# Computed band gaps of crystals that contain oxygen

Below are band gaps of 13 crystals that contain oxygen, calculated with PBEsol using Quantum ESPRESSO 7.5. The calculations start from structures already relaxed with PBE. Only the mean atomic mass is not calculated. It is fixed by the formula.

<table>
<tr><th>crystal</th><th>mean atomic mass (u)</th><th>band gap (eV)</th></tr>
<tr><td>Ba2LaCu3O7 (Pmmm)</td><td>55</td><td>0.0</td></tr>
<tr><td>ZrRuSn2O6 (R3m)</td><td>53</td><td>0.0</td></tr>
<tr><td>Pb4Sb2O (I4/mmm)</td><td>155</td><td>0.0</td></tr>
<tr><td>Ba2RuSnO6 (P4/mmm)</td><td>59</td><td>0.0</td></tr>
<tr><td>Ba2PdO3 (Immm)</td><td>72</td><td>0.0</td></tr>
<tr><td>Zn5CdO6 (P3m1)</td><td>45</td><td>0.1</td></tr>
<tr><td>BaSrMnSnO6 (P3m1)</td><td>49</td><td>1.4</td></tr>
<tr><td>HfSi2GeO8 (Pmmm)</td><td>36</td><td>1.6</td></tr>
<tr><td>RbIO4 (F-43m)</td><td>46</td><td>2.0</td></tr>
<tr><td>ZrO2 (fluorite)</td><td>41</td><td>3.2</td></tr>
<tr><td>LiLaHf3PbO9 (P3m1)</td><td>69</td><td>3.6</td></tr>
<tr><td>ZrO2 (Pca2_1)</td><td>41</td><td>3.8</td></tr>
<tr><td>Li2HIO (Pnma)</td><td>32</td><td>4.2</td></tr>
</table>

Crystals with a larger band gap mostly have a lower mean atomic mass. Compare LiLaHf3PbO9 with Zn5CdO6. LiLaHf3PbO9 has the larger band gap, 3.6 eV against 0.1 eV, and still its mean atomic mass of 69 u is higher than the 45 u of Zn5CdO6. Split by whether they contain barium, the crystals differ in mean band gap: 0.3 eV for those 4, 2.1 eV for the others. Measured band gaps are usually larger than those from PBEsol. Some of these crystals exist only on paper, and calculations like these cannot show which ones can be made.